## Table of minimum optical phonon frequency and density of states near the Fermi level for crystals that contain tungsten

This table collects calculated minimum optical phonon frequency and density of states near the Fermi level for 16 crystals that contain tungsten, obtained with LDA in the unnamed plane-wave code. The mean atomic mass column is derived from the formula, not from the calculations.

```
crystal  structure  min. optical phonon at Γ (cm⁻¹)  mean atomic mass (u)  DOS within 0.2 eV of the Fermi level (states/eV per atom)
Ta2W         P-3m1                            124.4                 181.9                                                      0.934
Ta2W     CdI2 type                            125.8                 181.9                                                      0.909
Ru2W         P-3m1                           -101.2                 128.7                                                      0.908
Nb2W     CdI2 type                            149.3                 123.2                                                      0.837
Nb2W         P-3m1                            151.0                 123.2                                                      0.829
VWN2          P3m1                            124.6                  65.7                                                      0.795
ZrWSiN         R3m                            142.6                  79.3                                                      0.613
WMo2         P-3m1                            178.4                 125.2                                                      0.560
WMo2     CdI2 type                            178.2                 125.2                                                      0.560
WSi2        P6/mmm                           -128.8                  80.0                                                      0.428
WSiC2       P6_3mc                             59.0                  59.0                                                      0.358
TiWC2         R-3m                            135.4                  63.9                                                      0.310
ZrWC2         R-3m                            117.9                  74.8                                                      0.282
HfWC2         R-3m                            103.3                  96.6                                                      0.275
WC         WC type                            600.1                  97.9                                                      0.148
WMoSi4        Cmmm                            178.9                  65.4                                                      0.082
```

The minimum optical phonon frequency ranges from -128.8 cm⁻¹ for WSi2 to 600.1 cm⁻¹ for WC. In this set, the minimum optical phonon frequency does not follow the density of states near the Fermi level in any clear way. Replacing one element by the next in its group decreases the minimum optical phonon frequency each time: TiWC2 135.4 cm⁻¹, ZrWC2 117.9 cm⁻¹, HfWC2 103.3 cm⁻¹. Phonon frequencies below zero in this table stand for imaginary frequencies. Their presence means that the structure is not stable as given.